The maximum zone-centre phonon frequency without LO shift and basal-plane lattice thermal conductivity at 300 K of selected crystals that contain gallium, as calculated

The data set covers 9 crystals that contain gallium. For each of them the maximum zone-centre phonon frequency without LO shift and basal-plane lattice thermal conductivity at 300 K were calculated in the unnamed plane-wave code with PBEsol, and the results are listed in the table.

```
crystal     structure  max. phonon at Γ, no LO shift (cm⁻¹)  basal-plane lattice thermal conductivity at 300 K (W/(m K))
GaN          P4_2/mnm                                729.92                                                          125
Al3Ga2InN6       P3m1                                812.66                                                          119
Ga5InN6          P3m1                                716.85                                                          110
GaIn2N3         I-4m2                                608.04                                                           80
Ga5Sb4As          R3m                                246.90                                                           19
Ga3In2As5       I-4m2                                260.04                                                           17
GaIn6As7          R3m                                244.99                                                           15
GaCuSe2         I-42d                                243.78                                                            9
GaCuHg2Te4        I-4                                202.23                                                            2
```

Of all entries, Al3Ga2InN6 has the highest maximum zone-centre phonon frequency without LO shift, at 812.66 cm⁻¹, while GaCuHg2Te4 has the lowest maximum zone-centre phonon frequency without LO shift, at 202.23 cm⁻¹. In general, the basal-plane lattice thermal conductivity at 300 K follows the maximum zone-centre phonon frequency without LO shift: where the maximum zone-centre phonon frequency without LO shift is higher, the basal-plane lattice thermal conductivity at 300 K is usually higher too.

Set against GaN, Al3Ga2InN6 breaks the pattern: with 812.66 cm⁻¹ its maximum zone-centre phonon frequency without LO shift is higher than the 729.92 cm⁻¹ of GaN, but with 119 W/(m K) its basal-plane lattice thermal conductivity at 300 K is lower than the 125 W/(m K) of GaN. Splitting the table into the 4 crystals that contain nitrogen and all others gives mean maximum zone-centre phonon frequencies without LO shift of 716.87 cm⁻¹ and 239.59 cm⁻¹, respectively.